Collected here are the mean nearest-neighbour distance, minimum optical phonon frequency, density and maximum zone-centre phonon frequency without LO shift of 7 crystals that contain vanadium. None of the values is taken from experiment, since each was obtained in a MACE-MPA-0 calculation with MACE 0.3.16.

```
crystal    structure  mean nearest-neighbour distance (Å)  min. optical phonon at Γ (cm⁻¹)  density (g/cm³)  max. phonon at Γ, no LO shift (cm⁻¹)
Ti2NbVO8        C222                                 1.97                           -62.77            4.109                                 769.3
K2TaVO6         P4mm                                 2.04                          -232.84            4.360                                 923.6
LuScV2O8       I-4m2                                 1.82                           101.98            4.880                                 895.7
NbV2MoO8        Pmmm                                 2.00                          -210.49            5.034                                 715.8
BaSrVSnO6       P3m1                                 2.13                          -123.43            5.215                                 632.9
VGaP           P-62m                                 2.49                            88.07            5.900                                 401.9
La2VMnO6      P4/mmm                                 2.13                           -86.36            6.433                                 575.0
```

The density spans a range from 4.109 g/cm³ for Ti2NbVO8 up to 6.433 g/cm³ for La2VMnO6. On the whole, the maximum zone-centre phonon frequency without LO shift is lower where the density is higher, even if not every pair of crystals follows this pattern. An exception to the trend appears when K2TaVO6 is compared with Ti2NbVO8. The density of K2TaVO6, 4.360 g/cm³, is higher than that of Ti2NbVO8, 4.109 g/cm³, and still its maximum zone-centre phonon frequency without LO shift is higher, 923.6 cm⁻¹ against 769.3 cm⁻¹. In the table of phonon frequencies that follows, a negative entry stands for an imaginary frequency. Where such a value occurs, the structure is not stable in the form in which it was computed.